**Computed density, band gap, effective electron mass and lattice parameter a across a set of crystals of space group Fmm2 that contain arsenic**

This table reports the density, band gap, effective electron mass and lattice parameter a of 6 crystals of space group Fmm2 that contain arsenic, calculated with PBEsol using GPAW.

| crystal | density (g/cm³) | band gap (eV) | electron mass (mₑ) | a (Å) |
|---|---|---|---|---|
| Al2Ga2BiAs3 | 5.2 | 0.31 | 0.028 | 8.2685 |
| Al3InSb2As2 | 4.5 | 0.50 | 0.086 | 8.4772 |
| Al2Ga2SbAs3 | 4.6 | 0.59 | 0.129 | 8.2042 |
| Na3As2PBr2 | 3.0 | 0.63 | 1.227 | 8.2062 |
| Al2In2As3P | 4.5 | 0.87 | 0.075 | 8.2197 |
| Al2In2AsP3 | 4.0 | 1.28 | 0.311 | 8.0727 |

Among these crystals, Al2In2AsP3 has the largest band gap, 1.28 eV, and Al2Ga2BiAs3 the smallest band gap, 0.31 eV. In most cases, a larger band gap goes together with a smaller lattice parameter a. Compared with Al2Ga2SbAs3, Al2In2As3P has a larger band gap (0.87 eV vs. 0.59 eV) and still a larger lattice parameter a (8.2197 Å vs. 8.2042 Å), contrary to the trend. Splitting the table into the 3 crystals that contain phosphorus and the rest gives mean values of band gap of 0.93 eV and 0.47 eV, respectively. Compared with measurement, band gaps from PBEsol are usually too small. Calculations of this kind do not show whether all of these crystals can be made, and some of them exist only on paper.